The 10 sheets that contain oxygen in this table are compared by electron affinity, band gap and ionisation energy. The calculations used HSE06 and were run in VASP. Structural relaxation preceded the calculations and was done with PBE+D3(BJ).

| crystal | form | electron affinity (eV) | band gap (eV) | ionisation energy (eV) |
|---|---|---|---|---|
| V2O5 | 2 layers | 6.44 | 3.4 | 9.826 |
| TaVO5 | 2 layers | 6.33 | 3.3 | 9.635 |
| CuAuO4F2 | 2 layers | 6.03 | 2.0 | 8.078 |
| Si3As2O9 | single layer | 1.06 | 6.8 | 7.850 |
| Hg2SiO4 | 2 layers | 3.60 | 4.2 | 7.822 |
| ZrP2H2O6 | 2 layers | 1.61 | 6.1 | 7.719 |
| SbBrO | 2 layers | 4.86 | 2.4 | 7.264 |
| NaBH4O4 | 2 layers | 1.00 | 6.2 | 7.208 |
| WMoO4 | 3 layers | 5.42 | 1.5 | 6.938 |
| MgZnH4O4 | 2 layers | 1.13 | 4.0 | 5.150 |

Si3As2O9 has the largest band gap in the table (6.8 eV). The smallest band gap is found for WMoO4 (1.5 eV). Crystals with a larger electron affinity tend to have a smaller band gap. Compare V2O5 (electron affinity 6.44 eV, band gap 3.4 eV) with WMoO4 (electron affinity 5.42 eV, band gap 1.5 eV). The electron affinity is larger for V2O5, but the band gap is larger, contrary to the tendency. Among the 3 crystals that contain hydrogen, the band gap averages 5.4 eV, and among the others it averages 3.4 eV.